Crystals that contain nitrogen: volume per atom, density and formation energy

The table below lists the volume per atom, density and formation energy of 15 crystals that contain nitrogen, all calculated with SevenNet-l3i5 in SevenNet.

```
crystal	structure	volume per atom (Å³)	density (g/cm³)	formation energy (eV/atom)
Ba2NF	R-3m	23.95	5.3	-1.774
In2PN	P3m1	20.63	5.5	0.063
EuSnN2	P3m1	18.43	6.7	-0.318
Ba2VBiN4	P4mm	18.25	6.7	-0.473
AlIn4N5	R3m	15.01	6.2	-0.159
Ge3N4	P6_3/m	12.69	5.1	-0.094
YAl3N4	P-43m	12.55	3.7	-1.242
Sc4In3N7	C2/m	12.22	6.0	-0.980
ScAl3N4	P-43m	11.55	3.3	-1.406
Hf4W2C3N3	Pm	11.54	13.9	-0.934
Ga3AlN4	P3m1	11.45	5.3	-0.742
Sc4Al2GaInN8	Cmmm	10.84	5.1	-1.167
ScGaN2	C2/m	10.77	5.5	-0.988
TiNbCN	P4/mmm	10.66	6.5	-1.078
TaW2N3	P-6m2	10.37	15.8	-0.443
```

The values of volume per atom span the interval between TaW2N3, at 10.37 Å³, and Ba2NF, at 23.95 Å³. No clear connection between the formation energy and the volume per atom can be seen among these crystals. If the table is divided into the 3 crystals that contain gallium and the others, the mean volume per atom of the two groups is 11.02 Å³ and 14.82 Å³ respectively.